## Calculated minimum direct gaps of crystals of four elements

Calculations with GLLB-SC in GPAW 26.7.0 gave the minimum direct gaps of 16 crystals of four elements. These values are collected in the table. All structures had first been relaxed with r2SCAN. The mean atomic mass is not a calculated result. It follows from the formula.

| crystal | structure | minimum direct gap (eV) | mean atomic mass (u) |
|---|---|---|---|
| Cd3HgSe2S2 | Cm | 1.1 | 95.0 |
| Cs2SnI3Br3 | R3m | 1.6 | 111.7 |
| ZnCdHgS3 | Cm | 1.7 | 79.1 |
| MgCd2Te2Se | P3m1 | 1.9 | 97.2 |
| YScInN3 | C2/m | 3.0 | 48.5 |
| HgSn2C3N6 | C2/m | 3.1 | 46.5 |
| Mg2Zn2SeS3 | P3m1 | 3.2 | 44.3 |
| BaSr2Ti3O9 | P4/mmm | 4.0 | 40.0 |
| ZrSnPb2O6 | Amm2 | 4.2 | 72.0 |
| Mg2ScNbO6 | P4/mmm | 4.4 | 28.2 |
| Ba4NbInO8 | C2/m | 4.8 | 63.2 |
| ZrHf2TiO8 | Immm | 4.9 | 52.0 |
| ZrHfGe2O8 | P2 | 6.4 | 45.2 |
| Na2ZnSiO4 | Pc | 6.8 | 25.4 |
| Rb2KAsF6 | Fm-3m | 7.3 | 39.9 |
| Ba3Si6N2O12 | P-3 | 8.4 | 34.8 |

For Ba3Si6N2O12, the minimum direct gap is 8.4 eV. No other crystal here reaches that. At the other end stands Cd3HgSe2S2, with 1.1 eV. The mean atomic mass tends to fall as the minimum direct gap rises. It is mostly lower where the minimum direct gap is larger. Ba4NbInO8 is an exception. Its minimum direct gap is larger than that of Mg2Zn2SeS3, 4.8 eV against 3.2 eV. Yet its mean atomic mass is higher, 63.2 u against 44.3 u.